# Calculated values: change in volume per atom and distance to the site's neighbours of point defects in crystals that contain gallium

The table lists the calculated change in volume per atom and distance to the site's neighbours of 16 point defects in crystals that contain gallium, obtained with PBE in VASP.

```
crystal	crystal structure	defect	change in volume (%)	mean distance to neighbours (Å)
GaInCu2O4	P-3m1	Si-doped, cell of 32 atoms	-0.4	1.89
Al3Ga2InN6	P3m1	Ge-doped, cell of 36 atoms	1.3	1.93
Ga3AlN4	Pm	12.5% C	1.8	1.98
Al4Ga4P3N5	Pm	20% C	0.6	2.02
GaN	wurtzite	Mn-doped, +4.5% biaxial strain in the (0001) plane, cell of 36 atoms	-0.6	2.03
AlGa4InN6	P3m1	P-doped, cell of 48 atoms	2.8	2.21
GaAlN2	P3m1	11.1% Cd	2.7	2.22
AlGa2B2P5	R3m	Si-doped, cell of 30 atoms	0.1	2.33
Ga6SbAs2P3	P3m1	5.56% Fe	-1.0	2.37
Ga5InP6	P3m1	20% Zn	-0.4	2.40
Al2GaInP4	Pm	12.5% Ge	1.7	2.49
GaIn2As3	I-4m2	10% Sn	1.0	2.68
Al2GaIn2As5	R3m	Se-doped, cell of 30 atoms	1.2	2.69
Ga3SbAs2	P3m1	5.56% Sn	2.1	2.76
Al3Ga2InSb6	P3m1	Hg-doped, cell of 36 atoms	0.4	2.81
Al3GaSb4	R3m	In-doped, cell of 32 atoms	1.2	2.81
```

The mean distance to the site's neighbours is 2.06 Å for the 6 crystals that contain nitrogen and 2.52 Å for the others. No clear relation between change in volume per atom and distance to the site's neighbours appears in these data.